## Lattice parameter a, elastic constant C44 and density of states near the Fermi level calculated for crystals of the Cu3Au type

Calculations with vdW-DF-C09 in SIESTA give the lattice parameter a, elastic constant C44 and density of states near the Fermi level of the 6 crystals of the Cu3Au type listed in the table below.

| crystal | a (Å) | C44 (GPa) | DOS within 0.2 eV of the Fermi level (states/eV per atom) |
|---|---|---|---|
| VAu3 | 4.07 | 58 | 0.9 |
| VRu3 | 3.77 | 197 | 1.2 |
| VRh3 | 3.77 | 219 | 0.6 |
| Ni3Pt | 3.61 | 154 | 1.6 |
| Fe3Si | 3.54 | 116 | 0.9 |
| FeNi3 | 3.49 | 142 | 0.7 |

The elastic constant C44 spans a range from 58 GPa for VAu3 up to 219 GPa for VRh3. In this set of crystals, knowing the elastic constant C44 tells us little about the density of states near the Fermi level. The two show no clear connection.